We calculated elastic constant C12 and Young's modulus for 10 crystals of two elements with r2SCAN+D3(BJ). VASP was used for all runs. The results are listed below.

| crystal | C12 (GPa) | Young's modulus (GPa) |
|---|---|---|
| HS (P4_12_12) | 10.5 | 13.41 |
| AuI (P4_2/ncm) | 8.7 | 18.38 |
| SnSb (rock salt) | 20.8 | 81.65 |
| SiC (zinc blende) | 137.5 | 477.95 |
| NbSe2 (P6_3/mmc) | 52.8 | 59.30 |
| PI3 (P6_3) | 4.2 | 13.47 |
| SnBr4 (P-43m) | 3.7 | 9.95 |
| WSe2 (P6_3/mmc) | 42.5 | 94.56 |
| WS2 (R3m) | 60.5 | 106.75 |
| AlAs (zinc blende) | 58.3 | 114.46 |

- Crystals with a higher elastic constant C12 mostly have a higher Young's modulus as well.
- HS and AuI go against this tendency. HS has the higher elastic constant C12 of the two (10.5 GPa against 8.7 GPa). Yet its Young's modulus is lower: 13.41 GPa against 18.38 GPa.
- For SiC the Young's modulus is 477.95 GPa, the highest value here. For SnBr4 it is 9.95 GPa, the lowest value.